### Calculated maximum shift of a host atom, outward shift of the neighbours and defect formation energy of point defects in crystals that contain molybdenum

Calculated values of maximum shift of a host atom, outward shift of the neighbours and defect formation energy are given for 6 point defects in crystals that contain molybdenum. All calculations were carried out in MACE at the MACE-MPA-0 level.

```
crystal   crystal structure                                                                              defect  max. shift of a host atom (Å)  mean outward shift of neighbours (Å)  defect formation energy (eV)
Ru7Mo                  Cmm2                                          Ru vacancy (site 4 of 4), cell of 31 atoms                           0.02                                -0.008                          2.81
MoP                 WC type        P-on-Mo antisite, +2.4% biaxial strain in the (0001) plane, cell of 36 atoms                           0.05                                -0.005                          2.17
Ti4Mo4C5                 Cm                                           C vacancy (site 1 of 4), cell of 25 atoms                           0.07                                 0.034                          1.58
W2MoSi6                C222                           Si vacancy (next to 3 Mo, 5 Si and 2 W), cell of 35 atoms                           0.17                                -0.051                          1.09
WMoN2                  P3m1  Mo vacancy (site 1 of 2), −2% biaxial strain in the (0001) plane, cell of 31 atoms                           0.15                                 0.017                          0.84
W3Mo5                  C2/m                           Mo-on-W antisite (next to 4 Mo and 4 W), cell of 32 atoms                           0.00                                -0.002                          0.01
```

The smallest maximum shift of a host atom was calculated for the Mo-on-W antisite in W3Mo5, 0.00 Å, whereas the Si vacancy in W2MoSi6 reaches the largest maximum shift of a host atom in the set, 0.17 Å. No tendency linking the outward shift of the neighbours to the maximum shift of a host atom could be identified from these data. Averaged over the 3 crystals that contain tungsten, the maximum shift of a host atom is 0.11 Å. For the remaining crystals the mean is 0.05 Å. The defect energies are for neutral defects, with atoms exchanged with the pure elements.